# Volume per atom and density of crystals of space group Cmcm

I calculated the volume per atom and density of 9 crystals of space group Cmcm with PBEsol in VASP 6.6.1, and the table below lists the results. The mean atomic mass is not a result of the calculations. It follows directly from the formula.

| crystal | volume per atom (Å³) | mean atomic mass (u) | density (g/cm³) |
|---|---|---|---|
| RbAuS | 29.387 | 104.8 | 5.9 |
| WS3 | 25.677 | 70.0 | 4.5 |
| Li2La2Si3 | 20.283 | 53.7 | 4.4 |
| MgAg2 | 17.224 | 80.0 | 7.7 |
| Al6Cu2Ru | 16.119 | 43.3 | 4.5 |
| MgZrO3 | 11.857 | 32.7 | 4.6 |
| SrLi2TaNbO7 | 11.739 | 40.6 | 5.7 |
| TiFe2O5 | 11.251 | 29.9 | 4.4 |
| CrNiO4 | 11.076 | 29.1 | 4.4 |

Where the volume per atom is larger, the mean atomic mass tends to be higher too, with some exceptions. Compare WS3 with MgAg2: the first has the larger volume per atom (25.677 Å³ against 17.224 Å³) and still the lower mean atomic mass (70.0 u against 80.0 u). The largest volume per atom here belongs to RbAuS, at 29.387 Å³. At the other end is CrNiO4, with 11.076 Å³.